In this section we turn to 8 crystals of 5 elements, whose band gaps were calculated with HSE06 using VASP and are set out in the table below. The crystal structures used here had been relaxed beforehand with PBEsol. Unlike the other columns, the mean atomic mass requires no calculation of this kind, since it is fixed by the formula alone.

| crystal | structure | mean atomic mass (u) | band gap (eV) |
|---|---|---|---|
| CdCuAgGeTe4 | C2 | 108.4 | 0.6 |
| Zn3Cd3TeSe3S2 | Cm | 80.2 | 1.9 |
| BaSrHfPbO6 | F-43m | 70.7 | 4.1 |
| Al3Ga3Sb2As2P2 | Pm | 62.1 | 0.8 |
| BaSrZrHfO6 | F-43m | 59.1 | 5.0 |
| SiGe2PbN4O2 | P1 | 46.9 | 2.9 |
| CsRbNaScF6 | F-43m | 40.0 | 9.5 |
| SrLaTiAlO6 | F-43m | 39.7 | 4.5 |

The mean atomic mass and the band gap tend to run in opposite directions: where the mean atomic mass is higher, the band gap is mostly smaller. A departure from this tendency is seen for Zn3Cd3TeSe3S2 and Al3Ga3Sb2As2P2. Of the two, Zn3Cd3TeSe3S2 has the higher mean atomic mass, 80.2 u compared with 62.1 u, whereas its band gap, 1.9 eV, is larger than the 0.8 eV of Al3Ga3Sb2As2P2.